Crystals of four elements and their calculated effective hole mass, effective electron mass and band gap

The table lists the effective hole mass, effective electron mass and band gap of 11 crystals of four elements. All values were calculated with vdW-DF-cx in SIESTA 5.4.2. Before these calculations, the structures were relaxed with another method. That method was PBEsol.

| crystal | hole mass (mₑ) | electron mass (mₑ) | band gap (eV) |
|---|---|---|---|
| Sc2Al2InN5 (R3m) | 0.75 | 0.6 | 1.228 |
| Li2NbBiO6 (R-3) | 2.23 | 0.7 | 1.310 |
| AlGa2In3P6 (P31m) | 0.24 | 0.1 | 1.077 |
| Sc4InBN6 (Cm) | 0.65 | 0.6 | 1.220 |
| YSc4InN6 (Cm) | 0.47 | 0.3 | 0.471 |
| BaCaHf2O6 (P4/mmm) | 1.22 | 0.5 | 3.601 |
| KLaZr2O6 (Amm2) | 1.37 | 0.7 | 3.160 |
| CaPCN (R3m) | 0.44 | 1.1 | 1.414 |
| RbMnCuS2 (I-4m2) | 1.15 | 0.9 | 1.311 |
| Sr2HfPbO6 (P4/mmm) | 0.66 | 0.2 | 0.729 |
| AlGa2In3N6 (P31m) | 0.27 | 0.1 | 0.661 |

3 crystals in the table contain aluminium. Their mean effective electron mass is 0.3 mₑ. The mean for the other crystals is 0.6 mₑ. The table shows a tendency. The band gap mostly grows with the effective electron mass. Li2NbBiO6 and BaCaHf2O6 form an exception. Li2NbBiO6 has the larger effective electron mass of the two, with 0.7 mₑ against 0.5 mₑ. Its band gap, however, is smaller, with 1.310 eV against 3.601 eV.